Using MACE 0.3.16 and MACE-MPA-0, we determined the formation energy, Debye temperature, mean nearest-neighbour distance and elastic constant C33 of 16 crystals of space group P3m1. The table summarizes these results.

```
crystal    formation energy (eV/atom)  elastic Debye temperature (K)  mean nearest-neighbour distance (Å)  C33 (GPa)
ScAl2GaN4                      -1.224                            624                                1.941     270.73
TaNb5N6                        -0.784                            336                                1.968     319.13
TiNb4CN4                       -0.946                            604                                2.211     638.35
ZrNb2WN4                       -0.994                            550                                2.212     456.71
ZrNbWC3                        -0.460                            605                                2.233     533.99
ZrTaC                          -0.588                            294                                2.236     273.26
MnWAsP                         -0.259                            429                                2.359     317.14
MgHg3S3O                       -0.545                            164                                2.382      89.09
AlGaTlP3                       -0.250                            292                                2.411     148.43
TiMnAsP                        -0.675                            409                                2.447     132.51
Zn4Te2SeS                      -0.578                            226                                2.513     100.14
CoNiPd2                         0.062                            343                                2.533     269.21
TaNbSi                         -0.018                            217                                2.560     259.73
TiMnBiAs                       -0.258                            278                                2.639      91.15
In3CoCu                         0.014                            268                                2.654     184.52
SrZn2SbAs                      -0.556                            209                                2.749      74.53
```

The calculations placed TiNb4CN4 at the top of the range in elastic constant C33, with 638.35 GPa, and SrZn2SbAs at the bottom, with 74.53 GPa. Crystals with a higher Debye temperature mostly showed a higher elastic constant C33 as well. The tendency did not hold for ScAl2GaN4 compared with TaNb5N6: with a higher Debye temperature (624 K against 336 K), ScAl2GaN4 had a lower elastic constant C33, 270.73 GPa against 319.13 GPa. TiMnAsP and ZrTaC also departed from the trend. Although the Debye temperature of TiMnAsP (409 K) was higher than that of ZrTaC (294 K), the elastic constant C33 of TiMnAsP was lower, at 132.51 GPa compared with 273.26 GPa. A mean elastic constant C33 of 481.87 GPa was found for the 3 crystals that contain carbon, and one of 208.69 GPa for the rest.